**Calculated minimum direct gaps for crystals of two elements**

Calculated values of minimum direct gaps follow for 6 crystals of two elements. Method: EV93. Program: VASP. Geometry relaxation was done with a different method, HSE06+D3, before these calculations. Mean atomic mass comes from the chemical formula, not from the calculations.

```
crystal  structure  mean atomic mass (u)  minimum direct gap (eV)
CO2           Cmce                    15                    7.357
SO2           Aea2                    21                    3.585
CS2           Pbcn                    25                    3.241
HgO           Pnma                   108                    1.881
HfSe2    CdI2 type                   112                    1.711
Sb2Se3        Pnma                    96                    1.182
```

The minimum direct gap of CO2 is the largest in the set (7.357 eV). The minimum direct gap of Sb2Se3 is the smallest (1.182 eV). Crystals with a larger minimum direct gap mostly have a lower mean atomic mass. Compare HgO and Sb2Se3. Minimum direct gap: 1.881 eV and 1.182 eV. Mean atomic mass: 108 u and 96 u. So HgO has the larger minimum direct gap but the higher mean atomic mass. Mean minimum direct gap: 4.274 eV for the 3 crystals that contain oxygen, 2.045 eV for the rest.